Point defects in crystals that contain aluminium: calculated density of states near the Fermi level and defect formation energy

Here we compare 15 point defects in crystals that contain aluminium in terms of their density of states near the Fermi level and defect formation energy. The values were computed with PBE, using GPAW.

| crystal | crystal structure | defect | DOS within 0.4 eV of the Fermi level (states/eV per atom) | defect formation energy (eV) |
|---|---|---|---|---|
| NbAl10W | P312 | Nb-on-Al antisite (site 1 of 5), cell of 36 atoms | 0.252 | -0.786 |
| Al12CoRu | Amm2 | Al vacancy (next to 9 Al and 2 Ru), cell of 27 atoms | 0.320 | 0.892 |
| TiAlNi2 | Heusler | Al vacancy, cell of 31 atoms | 0.809 | 3.203 |
| Al5Cu2AgIr2 | Cm | Al vacancy (next to 2 Ag, 2 Al, 3 Cu and 3 Ir), cell of 29 atoms | 0.387 | 2.060 |
| AlAg3 | Cu3Au type | Al-on-Ag antisite, cell of 32 atoms | 0.311 | -0.101 |
| AlFe2B2 | Cmmm | Fe-on-Al antisite, cell of 25 atoms | 0.505 | 0.631 |
| BaAlCdSi2 | P3m1 | Al vacancy, cell of 29 atoms | 0.365 | 0.392 |
| Al12W | Im-3 | B interstitial, cell of 27 atoms | 0.296 | 0.943 |
| AlInSbAs | R3m | In-on-Sb antisite, cell of 28 atoms | 0.177 | 1.269 |
| TaNbAl6 | P4/mmm | Al vacancy (next to 8 Al, 2 Nb and 2 Ta), cell of 31 atoms | 0.322 | 2.570 |
| NaAlSi | Cmme | Na vacancy, −1% biaxial strain in the (110) plane, cell of 23 atoms | 0.191 | 0.981 |
| Ca3Al2Ge2 | Immm | Ge interstitial, cell of 36 atoms | 0.337 | 1.086 |
| TiAlC2 | R-3m | Ti-on-Al antisite, cell of 28 atoms | 0.406 | -2.535 |
| Ga3AlAs4 | Pm-3m | Al-on-Ga antisite, cell of 32 atoms | 0.498 | -0.350 |
| Al3NiAg2 | P4/mmm | H interstitial, cell of 25 atoms | 0.297 | 1.041 |

In this set, no crystal exceeds the Al vacancy in TiAlNi2 in defect formation energy (3.203 eV), and none falls below the Ti-on-Al antisite in TiAlC2 (-2.535 eV). The defect formation energy does not follow the density of states near the Fermi level in any recognisable way across this set. We treat the defects as neutral, and take the pure elements as the source and sink of the exchanged atoms.